For 12 point defects in crystals that contain titanium, the change in volume per atom and distance to the site's neighbours were calculated with PBEsol, using VASP. The results are gathered in the table below.

| crystal | crystal structure | defect | change in volume (%) | mean distance to neighbours (Å) |
|---|---|---|---|---|
| TiSn3S8 | R-3m | 12.5% I | 7.3 | 3.019 |
| TiO2 | I4_1/amd | 25% Nb, −1% biaxial strain in the (001) plane | 3.0 | 1.972 |
| Li5TiP3 | C2/c | V-doped, cell of 36 atoms | −1.2 | 2.307 |
| Ti3Ga | P6_3/mmc | Al-doped, cell of 24 atoms | 0.4 | 2.806 |
| TiBeCo2 | Heusler | 12.5% W | 0.7 | 2.394 |
| Zr2Ti3N5 | I4/mmm | 20% C | 1.7 | 2.228 |
| TiPtSi | Pnma | 12.5% As | 0.8 | 2.611 |
| TiVCN | R3m | 14.3% Sn | 2.6 | 2.170 |
| Zr2TiN3 | Immm | 16.7% O | 0.5 | 2.316 |
| HfTi6N7 | I4/mmm | 14.3% S | 10.9 | 2.570 |
| TiTa3Al2C2 | P3m1 | Ge-doped, cell of 32 atoms | 3.6 | 2.367 |
| TiWCS | P-6m2 | Br-doped, cell of 32 atoms | 1.8 | 2.754 |

Among the crystals in the table, TiSn3S8 with 12.5% I has the largest distance to the site's neighbours (3.019 Å), and TiO2 with 25% Nb has the smallest distance to the site's neighbours (1.972 Å). If we compare the distance to the site's neighbours with the change in volume per atom, no clear pattern appears in this set of crystals. The distance to the site's neighbours is almost the same for TiPtSi with 12.5% As and HfTi6N7 with 14.3% S, at 2.611 Å and 2.570 Å. Their changes in volume per atom, 0.8 % and 10.9 %, differ clearly.